**Calculated maximum shift of a host atom and gap between filled and empty levels for point defects in crystals that contain carbon**

For 9 point defects in crystals that contain carbon, the maximum shift of a host atom and gap between filled and empty levels were calculated with r2SCAN in VASP 6.6.1. The results are given below.

| crystal | crystal structure | defect | max. shift of a host atom (Å) | gap between filled and empty levels (eV) |
|---|---|---|---|---|
| SnC | P6_3mc | Sn vacancy (site 1 of 2), cell of 31 atoms | 0.22 | 0.0 |
| Si5C3 | P-43m | Si interstitial, cell of 33 atoms | 1.52 | 0.1 |
| AgCNO | R3m | Li interstitial, cell of 33 atoms | 3.37 | 0.0 |
| Si7SnC8 | Pm | C-on-Si antisite (site 5 of 7), cell of 32 atoms | 0.19 | 1.6 |
| SiGe3C4 | Cm | Ge-on-C antisite (site 2 of 4), cell of 32 atoms | 0.30 | 1.4 |
| SiC | zinc blende | Si vacancy, cell of 31 atoms | 0.17 | 0.0 |
| HfC | zinc blende | Cu interstitial, cell of 33 atoms | 0.12 | 0.0 |
| Si4SnC5 | I-4 | Sn-on-C antisite (next to 4 Si), cell of 40 atoms | 0.39 | 1.0 |
| Sc3C2F | P-3m1 | F vacancy, cell of 23 atoms | 0.01 | 0.2 |

The largest and smallest values of maximum shift of a host atom are found for the Li interstitial in AgCNO (3.37 Å) and the F vacancy in Sc3C2F (0.01 Å) respectively. No consistent trend links the maximum shift of a host atom to the gap between filled and empty levels across these crystals.